## Band gaps of crystals of space group P-43m

This table gives band gaps for 8 crystals of space group P-43m. Calculations done in SIESTA 5.4.2 at the AM05 level. Geometry came from an earlier relaxation with PBEsol, not with the method used here. Not computed: mean atomic mass. It is fixed by the formula.

```json
[
  {"crystal": "LiAlH4", "band gap (eV)": 3.77, "mean atomic mass (u)": 6.33},
  {"crystal": "ScAl3N4", "band gap (eV)": 3.14, "mean atomic mass (u)": 22.74},
  {"crystal": "GaAl3N4", "band gap (eV)": 3.31, "mean atomic mass (u)": 25.84},
  {"crystal": "La3BePS4", "band gap (eV)": 1.56, "mean atomic mass (u)": 65.00},
  {"crystal": "Ge7C", "band gap (eV)": 0.00, "mean atomic mass (u)": 65.05},
  {"crystal": "FeCu3Se4", "band gap (eV)": 0.00, "mean atomic mass (u)": 70.30},
  {"crystal": "BaNa3LuSe4", "band gap (eV)": 2.52, "mean atomic mass (u)": 77.46},
  {"crystal": "Zn3CdSe4", "band gap (eV)": 1.27, "mean atomic mass (u)": 78.05}
]
```

Mean atomic mass and band gap tend to move in opposite directions here. There are exceptions. Not all pairs follow. For BaNa3LuSe4, mean atomic mass is 77.46 u and band gap is 2.52 eV. For Ge7C, mean atomic mass is 65.05 u and band gap is 0.00 eV. So the higher mean atomic mass comes with the larger band gap here. Similar mean atomic mass, different band gap: La3BePS4 (65.00 u, 1.56 eV) and Ge7C (65.05 u, 0.00 eV). Split the table. The 3 crystals that contain aluminium have a mean band gap of 3.41 eV. The remaining ones have 1.07 eV. AM05 usually gives band gaps smaller than measured.